The table below holds mean nearest-neighbour distance and formation energy for 15 crystals that contain potassium. All values were calculated with MACE-MPA-0 using MACE.

```
crystal       structure  mean nearest-neighbour distance (Å)  formation energy (eV/atom)
KLiSO4             P6_3                                1.762                     -2.0631
K3Ta3B2O12        P-62m                                1.859                     -2.8054
KCa2OsO6          Fm-3m                                2.156                     -1.7311
KLiBi2O6            R32                                2.185                     -1.2381
KNb2BiO6          Fm-3m                                2.209                     -2.2032
KBaZrNbO6         F-43m                                2.224                     -3.0008
KZr2BiO6          Fm-3m                                2.261                     -2.5342
K8TiPbO8             P1                                2.293                     -1.8009
K3Ba2NaSn2O8         P1                                2.305                     -1.8841
KInSO              Pmm2                                2.352                     -1.1489
KNaHCl            I-4m2                                2.611                     -1.0461
KNbSe3              R3m                                2.673                     -0.7969
KTi2BiSe6        P4/mmm                                2.703                     -0.7472
K2SeBr6           Fm-3m                                2.871                     -1.0587
K5AuSb2            R-3m                                3.246                     -0.4825
```

In most rows a higher formation energy goes with a larger mean nearest-neighbour distance. KLiSO4 and KBaZrNbO6 go against the trend. Formation energy: -2.0631 eV/atom and -3.0008 eV/atom. Mean nearest-neighbour distance: 1.762 Å and 2.224 Å, so the mean nearest-neighbour distance of KLiSO4 is smaller.

These calculations do not show whether all of these crystals can be made. Some exist only on paper.